**Computed change in volume per atom and distance to the site's neighbours for point defects in crystals that contain tin**

Below are 10 point defects in crystals that contain tin, each with its change in volume per atom and distance to the site's neighbours as calculated with PBE+D3 in CP2K.

| crystal | crystal structure | defect | change in volume (%) | mean distance to neighbours (Å) |
|---|---|---|---|---|
| Si4Ge3Sn2C3 | P3m1 | In-doped, cell of 36 atoms | -0.577 | 2.290 |
| Sn2TeS3 | R-3m | P-doped, cell of 24 atoms | -2.144 | 2.620 |
| Ge2SnN4 | Imma | O-doped, cell of 28 atoms | 1.735 | 2.162 |
| SnO | P4/nmm | 25% N, +1.6% biaxial strain in the (001) plane | -1.955 | 2.204 |
| Ge2SnPb | Pmm2 | 25% In | -1.032 | 2.796 |
| SiSn | R3m | 4.76% Al | 0.313 | 2.655 |
| AuSn4 | Ccce | 16.7% Ag | 0.387 | 2.934 |
| Si3Ge4Sn2C | Imm2 | 25% Bi | 8.050 | 2.709 |
| Li2ZnSnO4 | C2/m | 12.5% Mg | 2.535 | 2.164 |
| Sn2TeSe2S | P3m1 | As-doped, −1% biaxial strain in the (0001) plane, cell of 24 atoms | -0.487 | 2.714 |

The distance to the site's neighbours does not follow the change in volume per atom in any clear way here. P-doped Sn2TeS3 marks the lower end of the change in volume per atom values with -2.144 %, and Si3Ge4Sn2C with 25% Bi the upper end with 8.050 %.